Calculated Young's modulus and mean nearest-neighbour distance of crystals of four elements

The table lists the calculated Young's modulus and mean nearest-neighbour distance of 10 crystals of four elements, obtained at the PET-OMat-S level with UPET 0.3.1.

| crystal | structure | Young's modulus (GPa) | mean nearest-neighbour distance (Å) |
|---|---|---|---|
| Ni3Sn2BiSb | Pm | 97.24 | 2.6170 |
| TiNb3Al2Rh6 | P-3m1 | 49.35 | 2.5813 |
| Pd7PtSi4Ge4 | Pm | 122.48 | 2.4831 |
| Cd3Cu3SeS5 | Cm | 38.22 | 2.3624 |
| CoNiW2Si8 | P2/m | 178.93 | 2.3332 |
| KBaTa2O6 | Fm-3m | 258.52 | 2.2094 |
| Ta4Nb2CN2 | C2 | 280.45 | 2.1687 |
| Nb2CrMoN2 | P4mm | 349.64 | 2.1240 |
| AlGaIn2O6 | P-6m2 | 208.27 | 1.9848 |
| SiGe4SnN8 | R3m | 370.17 | 1.9165 |

The Young's modulus and the mean nearest-neighbour distance tended to move in opposite directions in this table. A counterexample came from Ni3Sn2BiSb and Cd3Cu3SeS5: with 97.24 GPa the Young's modulus of Ni3Sn2BiSb was higher than the 38.22 GPa of Cd3Cu3SeS5, but its mean nearest-neighbour distance of 2.6170 Å was larger than 2.3624 Å.

The mean Young's modulus was 333.42 GPa for the 3 crystals that contain nitrogen and 136.14 GPa for the remainder. At one end of the range was SiGe4SnN8, with a Young's modulus of 370.17 GPa. At the other was Cd3Cu3SeS5, with 38.22 GPa.

Calculations of this kind did not show whether all of these crystals could actually be made, and some of them existed only on paper.